### Computed density of states near the Fermi level and work function for films with (001) faces

Here are 8 films with (001) faces, each with its density of states near the Fermi level and work function as calculated with optB88-vdW in SIESTA 5.4.2. The geometries used here had been relaxed with PBE first.

\begin{tabular}{lrrrr}
\hline
crystal & crystal structure & film & DOS within 0.2 eV of the Fermi level (states/eV per atom) & work function (eV) \\
\hline
MoSiGe(001) & Cmcm & 7.0 Å & 0.7 & 4.258 \\
HfN(001) & rock salt & 6.8 Å & 0.3 & 2.231 \\
ReTe2(001) & Pa-3 & 9.8 Å & 0.5 & 4.653 \\
CoNiSiGe(001) & P2\_1/m & 5.9 Å & 0.7 & 4.425 \\
MnCrAlSb(001) & P2\_1 & 5.0 Å & 0.9 & 4.158 \\
W5Mo2(001) & C2/m & 10.5 Å & 0.8 & 3.565 \\
Cd2Ni3Sn2(001) & C2/m & 4.9 Å & 0.7 & 4.268 \\
GaAu(001) & Pnma & 9.7 Å & 0.4 & 4.339 \\
\hline
\end{tabular}

The density of states near the Fermi level is highest for MnCrAlSb(001) (0.9 states/eV per atom) and lowest for HfN(001) (0.3 states/eV per atom). There is no obvious link between the work function and the density of states near the Fermi level here. The work function of CoNiSiGe(001) (4.425 eV) is close to that of GaAu(001) (4.339 eV). Their density of states near the Fermi level, however, differs clearly, at 0.7 states/eV per atom against 0.4 states/eV per atom.